For 9 crystals that contain tellurium, transverse speed of sound and longitudinal speed of sound were calculated with PBE, using CP2K 2026.2. The results are collected below.

| crystal | structure | transverse speed of sound (km/s) | longitudinal speed of sound (km/s) |
|---|---|---|---|
| Pb2TeSe | R-3m | 1.8 | 3.15 |
| Ge4TeS3 | Pm-3m | 3.1 | 4.97 |
| SrTe2 | Pa-3 | 1.4 | 2.95 |
| Zn4TeSeS2 | Pm | 2.4 | 4.46 |
| Ge4Te3S | Pm-3m | 2.7 | 4.35 |
| Y2Te2Se | P-6m2 | 1.7 | 3.65 |
| Sr2TeSe | P4/mmm | 2.3 | 3.93 |
| Y2Te2O | P-6m2 | 2.0 | 4.04 |
| ZnSnTeSe | R3m | 1.8 | 3.23 |

The longitudinal speed of sound ranges from 2.95 km/s for SrTe2 to 4.97 km/s for Ge4TeS3. Transverse speed of sound and longitudinal speed of sound mostly change together, with higher transverse speeds of sound going along with higher longitudinal speeds of sound. Pb2TeSe and Y2Te2Se go against this. Pb2TeSe has the higher transverse speed of sound (1.8 km/s against 1.7 km/s), yet its longitudinal speed of sound, 3.15 km/s, is lower than that of Y2Te2Se, 3.65 km/s.